A survey of Debye temperature, Young's modulus and Poisson's ratio in crystals of space group Pmmm

For 13 crystals of space group Pmmm we collect here the Debye temperature, Young's modulus and Poisson's ratio, obtained from calculations with PET-OMat-S in UPET.

| crystal | elastic Debye temperature (K) | Young's modulus (GPa) | Poisson's ratio |
|---|---|---|---|
| CaLaSn5Pb | 175 | 49 | 0.325 |
| La2Sn5Pb | 202 | 69 | 0.277 |
| Zr3Hf | 229 | 83 | 0.339 |
| NiS3 | 423 | 113 | 0.330 |
| TiCoRuMo | 303 | 118 | 0.401 |
| MnZnPd2 | 299 | 121 | 0.348 |
| TiAlCoAg | 355 | 124 | 0.344 |
| Mn2NiPt | 315 | 149 | 0.321 |
| TiTaCoRu | 349 | 193 | 0.344 |
| Fe3Ni4Pt | 407 | 212 | 0.297 |
| FeNi5 | 481 | 236 | 0.286 |
| HfNb3O8 | 547 | 247 | 0.309 |
| Hf2TiTaO8 | 501 | 254 | 0.305 |

Of the crystals in the table, Hf2TiTaO8 has the highest Young's modulus, at 254 GPa, and CaLaSn5Pb the lowest, at 49 GPa. Crystals with a higher Young's modulus mostly show a higher Debye temperature too, even if a few do not follow this pattern. The tendency breaks down for Mn2NiPt and NiS3: Mn2NiPt has the higher Young's modulus of the two (149 GPa against 113 GPa), yet its Debye temperature (315 K) is lower than that of NiS3 (423 K).